Values of formation energy and band gap for 13 crystals that contain bromine. They were calculated in GPAW 26.7.0 with r2SCAN. Unlike the other columns, the mean atomic mass is derived from the formula.

```
crystal       structure  mean atomic mass (u)  formation energy (eV/atom)  band gap (eV)
BaBr2              Pnma                 99.05                     -2.6644          4.796
CsRbGe2Br6           Pm                 84.31                     -1.3332          3.532
SrLi4Se2Br2      P4/mmm                 48.13                     -1.6856          3.132
Cs2SnBr3Cl3         R3m                 81.18                     -1.6896          2.320
Cs4SnPb3Br12      Im-3m                111.54                     -1.5683          1.564
Tl2SnBr6          Fm-3m                111.88                     -1.0249          1.534
RbSe3Br             R3m                 80.46                     -0.4878          1.193
Cu3AgBr4          Pm-3m                 77.27                     -0.3097          0.513
Pb2BrN             R-3m                127.08                     -0.0807          0.000
Zn2BiBr            R-3m                104.91                     -0.1270          0.000
Zn2PBr            P-6m2                 60.41                     -0.2112          0.000
Ca2SnPBr3        P4/mmm                 67.08                     -1.5520          0.000
Rb2CuPbBr6        Fm-3m                 92.11                     -1.3507          0.000
```

Band gap and formation energy tend to move in opposite directions. Where the band gap is larger, the formation energy is mostly lower. An example that breaks the trend is RbSe3Br, whose band gap of 1.193 eV is larger than the 0.000 eV of Ca2SnPBr3, but whose formation energy of -0.4878 eV/atom is higher than the -1.5520 eV/atom of Ca2SnPBr3.